**Calculated maximum gap near the Fermi level, distance to the site's neighbours and change in volume per atom of point defects in crystals that contain silicon**

The 9 point defects in crystals that contain silicon in the table below were calculated with LDA in CP2K, and for each we give the maximum gap near the Fermi level, distance to the site's neighbours and change in volume per atom.

| crystal | crystal structure | defect | max. gap near the Fermi level (eV) | mean distance to neighbours (Å) | change in volume (%) |
|---|---|---|---|---|---|
| Si3Ge7 | R3m | In-doped, cell of 30 atoms | 0.2 | 2.5431 | 1.871 |
| SiGe3 | R3m | Sb-doped, cell of 28 atoms | 0.4 | 2.5846 | 1.753 |
| Si7Ge | P3m1 | Sn-doped, cell of 32 atoms | 0.3 | 2.4755 | 1.506 |
| Si | Cmcm | Bi-doped, cell of 60 atoms | 0.3 | 2.6331 | 1.067 |
| SiPCl | Cc | Br-doped, cell of 30 atoms | 0.5 | 2.2626 | 0.577 |
| SiSe2 | Ibam | Al-doped, cell of 36 atoms | 1.3 | 2.3784 | -0.410 |
| Si7Ge3 | Cm | P-doped, cell of 30 atoms | 0.5 | 2.3239 | -0.839 |
| CdSiP2 | I-42d | 10% Zn | 1.2 | 2.3756 | -1.102 |
| SiC | R3m | 14.3% N | 0.8 | 1.8647 | -1.194 |

Crystals with a larger change in volume per atom tend to have a smaller maximum gap near the Fermi level, though not necessarily without exceptions. Compare Al-doped SiSe2 and SiC with 14.3% N. Al-doped SiSe2 has the larger change in volume per atom, -0.410 % against -1.194 %, yet the maximum gap near the Fermi level of Al-doped SiSe2, at 1.3 eV, is larger than the 0.8 eV of SiC with 14.3% N. Of all the entries, Al-doped SiSe2 reaches the largest maximum gap near the Fermi level (1.3 eV), while In-doped Si3Ge7 has the smallest maximum gap near the Fermi level (0.2 eV).